# Crystals that contain iodine: density, effective hole mass, minimum direct gap and volume per atom

12 crystals that contain iodine listed. Their density, effective hole mass, minimum direct gap and volume per atom were calculated with rev-vdW-DF2, run in VASP 6.6.1.

| crystal | density (g/cm³) | hole mass (mₑ) | minimum direct gap (eV) | volume per atom (Å³) |
|---|---|---|---|---|
| Hg2ICl (I4mm) | 7.3 | 0.730 | 2.26 | 31.964 |
| Ag2PbPI (P3m1) | 7.3 | 0.333 | 0.69 | 26.556 |
| GeBi2Sb2I2 (R-3m) | 7.0 | 0.062 | 0.30 | 33.541 |
| SrPbSbI (R3m) | 5.9 | 0.510 | 1.34 | 38.108 |
| SnPb2I6 (P3m1) | 5.7 | 1.027 | 1.92 | 41.904 |
| SnI2 (Pnma) | 5.2 | 0.977 | 1.86 | 39.627 |
| AsI3 (R-3) | 5.1 | 0.943 | 1.96 | 36.786 |
| SrGeI2F2 (R-3m) | 4.7 | 0.669 | 2.22 | 26.429 |
| TeI2 (rutile) | 4.5 | 0.475 | 0.70 | 47.172 |
| IF3 (Cmc2_1) | 4.4 | 1.383 | 1.79 | 17.292 |
| SI2 (rutile) | 4.3 | 0.668 | 0.97 | 36.952 |
| SI (Aea2) | 4.2 | 0.545 | 1.36 | 31.550 |

IF3 has the largest effective hole mass in the table, 1.383 mₑ. GeBi2Sb2I2 has the smallest, 0.062 mₑ. Crystals with a larger effective hole mass mostly have a larger minimum direct gap too. Not without exceptions.

One case that does not fit: IF3 against Hg2ICl. The effective hole mass of IF3 is larger (1.383 mₑ against 0.730 mₑ). Its minimum direct gap is smaller (1.79 eV against 2.26 eV). Close in effective hole mass, not in minimum direct gap. SrGeI2F2: 0.669 mₑ and 2.22 eV. SI2: 0.668 mₑ and 0.97 eV.

These calculations do not show whether all of these crystals can be made. Some exist only on paper.